**Crystals that contain aluminium: effective hole mass and band gap**

The values in the following table are the effective hole mass and band gap of 11 crystals that contain aluminium. I obtained them from r2SCAN calculations carried out in VASP. Before these calculations I relaxed the crystal structures with a different method, PBEsol.

| crystal | structure | hole mass (mₑ) | band gap (eV) |
|---|---|---|---|
| AlCuCl4 | P-42c | 2.82 | 3.117 |
| ScAl2InN4 | Cm | 1.32 | 2.556 |
| YScAl2O6 | P4/mmm | 0.71 | 2.206 |
| Sc2AlGaInN5 | Imm2 | 0.48 | 1.901 |
| Al2GaInS6 | P-3m1 | 0.42 | 1.242 |
| Al5Ga2InAs6P2 | Pm | 0.35 | 1.608 |
| Al4AsP3 | Cm | 0.34 | 1.793 |
| Al4GaInP6 | C222 | 0.32 | 1.918 |
| Al6GaInAs8 | P1 | 0.23 | 1.710 |
| Al2Ga3Sb3P2 | Imm2 | 0.19 | 0.703 |
| AlGa2In2As5 | Cm | 0.12 | 0.783 |

I find the largest effective hole mass for AlCuCl4 and the smallest for AlGa2In2As5, at 2.82 mₑ and 0.12 mₑ respectively. On the whole, the effective hole mass is larger where the band gap is larger. The tendency does not hold for Al4GaInP6 and Al2GaInS6: with 1.918 eV the band gap of Al4GaInP6 is larger than the 1.242 eV of Al2GaInS6, while the effective hole mass of Al4GaInP6, 0.32 mₑ, is smaller than that of Al2GaInS6, 0.42 mₑ. I compared the 7 crystals that contain gallium with the remainder. Their mean effective hole mass is 0.30 mₑ, that of the others 1.30 mₑ.